Distance to the site's neighbours, density of states near the Fermi level and change in volume per atom across point defects in crystals that contain tantalum

We calculate the distance to the site's neighbours, density of states near the Fermi level and change in volume per atom of 18 point defects in crystals that contain tantalum with PBEsol, using the unnamed plane-wave code, and collect the results below.

```
crystal,crystal structure,defect,mean distance to neighbours (Å),DOS within 0.4 eV of the Fermi level (states/eV per atom),change in volume (%)
Ta5B6,Cmmm,16.7% N,2.131,0.27,2.88
Zr2TaNb5N5,Pmm2,"Sb-doped, cell of 26 atoms",2.415,0.52,2.42
Ta4NbC4,I4/m,"S-doped, cell of 36 atoms",2.394,0.36,2.15
TaCo2,cubic Laves,"Ir-doped, cell of 24 atoms",2.430,1.38,1.85
Hf2Ta3NbC6,Pm,"F-doped, cell of 24 atoms",2.418,0.29,1.36
TaAl3,I4/mmm,"Hg-doped, cell of 36 atoms",2.854,0.21,1.23
Ta2NbN3,P3,"Sb-doped, cell of 36 atoms",2.202,0.13,1.14
BaTa3O6,R3m,16.7% Hf,2.186,0.34,0.97
TaV2,cubic Laves,"Ti-doped, cell of 24 atoms",2.557,1.32,0.80
TiTa2Si2,P4/mbm,"Al-doped, cell of 30 atoms",2.624,0.33,0.63
TiTaSi4,F222,"Ge-doped, cell of 36 atoms",2.842,0.28,0.46
Ta3SiC2,P6_3/mmc,6.25% B,2.224,0.42,0.27
TiTaSi2Ge2,C2,"Nb-doped, cell of 36 atoms",2.882,0.31,0.05
TaNb2N3,P-6m2,3.7% O,2.235,0.08,0.05
Ta2Ni,I4/mcm,"Co-doped, cell of 24 atoms",2.561,0.91,-0.12
Ta2NbVN4,P3m1,25% W,2.150,0.31,-0.28
TiTaAl2,P4/mmm,"Zn-doped, cell of 32 atoms",2.822,0.63,-0.32
Ta2NbC3,P-3m1,"Ti-doped, cell of 24 atoms",2.200,0.32,-0.77
```

In this set the density of states near the Fermi level does not follow the distance to the site's neighbours in any clear way.